Substitution energy and density of states near the Fermi level of selected sulfur-doped crystals

Using PBEsol within VASP, we calculated the substitution energy and density of states near the Fermi level of 19 sulfur-doped crystals. The results are collected in the table.

```
crystal     crystal structure                     defect  substitution energy (eV)  DOS within 0.4 eV of the Fermi level (states/eV per atom)
Hf3NbN4                 Pm-3m  S-doped, cell of 32 atoms                       3.5                                                      0.383
TiMoN2                  P-6m2  S-doped, cell of 36 atoms                       3.0                                                      0.540
ZrNbN2                  P-6m2  S-doped, cell of 36 atoms                       2.8                                                      0.381
Hf2Mo2CN                 Cmmm  S-doped, cell of 24 atoms                       2.5                                                      0.621
Ti3Nb2N5                 C2/m  S-doped, cell of 30 atoms                       2.5                                                      0.440
ZrN                 rock salt  S-doped, cell of 32 atoms                       2.4                                                      0.320
W2MoN3                  P-6m2  S-doped, cell of 24 atoms                       2.3                                                      0.528
Ti8CN3                   Cmmm  S-doped, cell of 24 atoms                       2.1                                                      0.545
MoN                  P6_3/mmc  S-doped, cell of 32 atoms                       2.1                                                      0.448
TiTa2C3                 P-3m1  S-doped, cell of 24 atoms                       1.6                                                      0.330
Mn6Ni16P7               Fm-3m  S-doped, cell of 29 atoms                       0.9                                                      0.478
Hf2Ta2NbC5               C2/m  S-doped, cell of 30 atoms                       0.5                                                      0.279
VC                  rock salt  S-doped, cell of 32 atoms                       0.3                                                      0.487
GaIn2Te3                P-3m1  S-doped, cell of 24 atoms                      −0.1                                                      0.410
CrNiSe2                 P-3m1  S-doped, cell of 36 atoms                      −0.5                                                      0.616
TlMo6Se8                  R-3  S-doped, cell of 30 atoms                      −0.5                                                      0.530
Si3GeC                     Cm  S-doped, cell of 30 atoms                      −0.6                                                      0.144
Ga2PN                    P3m1  S-doped, cell of 36 atoms                      −0.7                                                      0.061
MgZrSb2                  R-3m  S-doped, cell of 28 atoms                      −1.7                                                      0.459
```

The substitution energy and the density of states near the Fermi level do not appear to be correlated in any systematic way for these crystals. Only neutral defects are treated, and the energies are referenced to the pure elements as the source and sink of exchanged atoms.